# Crystals of space group Cm: volume per atom and density

The table below lists the volume per atom and density of 10 crystals of space group Cm, calculated with MACE-MPA-0 in MACE 0.3.16. The mean atomic mass is not a calculated result. It follows directly from the formula.

| crystal | mean atomic mass (u) | volume per atom (Å³) | density (g/cm³) |
|---|---|---|---|
| KNaPt4Se3S3 | 97.96 | 24.001 | 6.78 |
| Cu2GeTe3 | 97.09 | 27.960 | 5.77 |
| Cd2GeSnAsP3 | 73.00 | 25.446 | 4.76 |
| NbWSi3Ge | 72.27 | 14.413 | 8.33 |
| CdCu2SnSeS3 | 66.67 | 22.621 | 4.89 |
| NbSn3Se2S6 | 66.61 | 24.533 | 4.51 |
| MnFeAs2O6 | 35.66 | 13.671 | 4.33 |
| GaAlN2 | 31.18 | 11.182 | 4.63 |
| Sc3Al3Ga2N8 | 29.21 | 10.007 | 4.85 |
| Al3BP4 | 26.96 | 18.638 | 2.40 |

As a rule, the higher the mean atomic mass, the larger the volume per atom, though not without exceptions. Cd2GeSnAsP3 and KNaPt4Se3S3 break the rule: KNaPt4Se3S3 has a higher mean atomic mass (97.96 u against 73.00 u) and still a smaller volume per atom (24.001 Å³ against 25.446 Å³). NbWSi3Ge is another exception: its mean atomic mass is higher than that of NbSn3Se2S6 (72.27 u against 66.61 u), yet its volume per atom is smaller (14.413 Å³ against 24.533 Å³). The 3 crystals that contain aluminium have a mean volume per atom of 13.276 Å³, the others one of 21.806 Å³.